Elastic constant C11 and density of crystals that contain hafnium

Below are the elastic constant C11 and density of 12 crystals that contain hafnium, all computed with MACE-MPA-0 using MACE 0.3.16.

```
crystal    structure  C11 (GPa)  density (g/cm³)
Zr2HfNbN4      P-6m2        515            9.090
Hf3TiN4        Pm-3m        512           11.808
Hf4TiCN4         R3m        482           12.065
Hf4Al3C6    P6_3/mmc        475            9.168
HfO2        P4_2/nmc        352           10.355
LiHf2BiO6      Fm-3m        328            8.058
MgHf2ZnO6         R3        272            7.603
Zr3HfS8         R-3m        271            5.315
HfCuPbO4        I4mm        208            8.828
Sr2HfFeO6      Fm-3m        168            6.428
Hf4TeS7          R3m         67            6.052
MgHfCu2S4      P-3m1         65            4.536
```

Crystals with a higher density mostly have a higher elastic constant C11 as well. Not all crystals follow this. Hf4TiCN4 has a higher density than Zr2HfNbN4 (12.065 g/cm³ against 9.090 g/cm³) but a lower elastic constant C11 (482 GPa against 515 GPa). The highest elastic constant C11 belongs to Zr2HfNbN4 at 515 GPa, the lowest elastic constant C11 to MgHfCu2S4 at 65 GPa.

Whether every one of these crystals can actually be made is not settled by such calculations. Some exist only on paper.